Collected below are 8 crystals of space group C2/m and their density, mean nearest-neighbour distance and formation energy, each value the result of an optB86b-vdW calculation in VASP.

| crystal | density (g/cm³) | mean nearest-neighbour distance (Å) | formation energy (eV/atom) |
|---|---|---|---|
| IrRu | 17.5 | 2.67 | −0.037 |
| Pd4SiGe | 9.1 | 2.46 | −0.496 |
| Zr3TiNb2N6 | 7.3 | 2.20 | −1.671 |
| Zr4CN3 | 7.1 | 2.29 | −1.773 |
| Cd2Ge3 | 6.9 | 2.77 | 0.188 |
| SbAsTe3 | 6.3 | 2.93 | −0.055 |
| AsPTe3 | 6.0 | 2.80 | 0.071 |
| BaSe3 | 5.4 | 2.83 | −1.059 |

IrRu tops the list for density with 17.5 g/cm³, while BaSe3 comes last with 5.4 g/cm³. Where the mean nearest-neighbour distance is larger, the density is mostly lower. IrRu and Zr3TiNb2N6 go against this tendency. IrRu has the larger mean nearest-neighbour distance (2.67 Å against 2.20 Å), yet its density is higher than that of Zr3TiNb2N6: 17.5 g/cm³ compared with 7.3 g/cm³.